Crystals of two elements compared by volume per atom, formation energy and minimum optical phonon frequency

We calculated the volume per atom, formation energy and minimum optical phonon frequency of 9 crystals of two elements with SevenNet-l3i5, using SevenNet 0.13.0, and list them in the table.

```
crystal              volume per atom (Å³)  formation energy (eV/atom)  min. optical phonon at Γ (cm⁻¹)
CoNi3 (I4/mmm)                     10.839                        0.00                              158
Fe3Si (Cu3Au type)                 11.147                       -0.35                              180
ZnO (wurtzite)                     12.416                       -1.44                               91
CoPt (WC type)                     13.713                       -0.04                               96
Ni2Ge3 (P-3m1)                     14.670                       -0.13                               69
NiW2 (fluorite)                    16.023                        0.68                              139
HfZn2 (cubic Laves)                16.594                       -0.23                               86
Ge9Pb (Imm2)                       25.448                        0.06                               37
Ca3Ag2 (P4/mbm)                    29.465                       -0.30                               58
```

At 0.68 eV/atom, the formation energy of NiW2 is the highest in the table. At the other end stands ZnO, whose formation energy of -1.44 eV/atom is the lowest. The volume per atom does not follow the formation energy in any clear way here. The 3 crystals that contain nickel have a mean formation energy of 0.18 eV/atom, against -0.38 eV/atom for the others.